We calculate the density of states near the Fermi level and work function of 19 films that contain cadmium with PBE, using Quantum ESPRESSO 7.5, and collect the results in the table below.

| crystal | crystal structure | film | DOS within 0.2 eV of the Fermi level (states/eV per atom) | work function (eV) |
|---|---|---|---|---|
| Zr10Zn3Cd2(100) | – | 8 Å, Cd at the surface | 1.1 | 3.4 |
| YCd2(11-20) | P6/mmm | 12.4 Å | 1.0 | 4.0 |
| Ti4GaCdSi2(010) | – | 10 Å, Cd at the surface | 0.9 | 4.2 |
| Mg3ScCd2(110) | – | 8 Å, Sc at the surface | 0.8 | 3.4 |
| Cd2Ni3Sn2(110) | C2/m | 3.9 Å | 0.7 | 4.3 |
| LiCdNi2P2(100) | – | 8 Å, Cd at the surface | 0.7 | 4.5 |
| Ca2CdPd(010) | – | 8 Å, Ca at the surface | 0.6 | 2.8 |
| InCd3(10-10) | R-3m | 3.9 Å | 0.6 | 3.8 |
| CaZnCd(010) | Ima2 | 12.0 Å | 0.6 | 2.9 |
| CdSnSb2(11-20) | R3m | 7.1 Å | 0.5 | 4.7 |
| CaMg3Cd2(110) | – | 8 Å, Ca at the surface | 0.5 | 2.5 |
| CdNiO2(001) | – | 8 Å, Cd at the surface | 0.5 | 3.9 |
| ZnCd(11-20) | WC type | 5.8 Å | 0.5 | 3.8 |
| Cd2AgAuSb2(11-20) | R3m | 7.1 Å | 0.4 | 4.5 |
| MgCd(110) | – | 8 Å, Cd at the surface | 0.4 | 3.8 |
| Li2Zn3Cd(111) | – | 11 Å, Cd at the surface | 0.4 | 3.9 |
| CdHg(11-20) | R-3m | 10.6 Å | 0.4 | 4.0 |
| LiCd(111) | Fd-3m | 15.5 Å | 0.4 | 3.1 |
| CdAg2(001) | Immm | 13.5 Å | 0.3 | 4.1 |

Of all crystals in the table, CdSnSb2(11-20) has the largest work function (4.7 eV) and CaMg3Cd2(110) the smallest (2.5 eV). The density of states near the Fermi level does not follow the work function in any clear way here. For the 3 crystals that contain calcium, the mean work function is 2.7 eV. For all others it is 4.0 eV.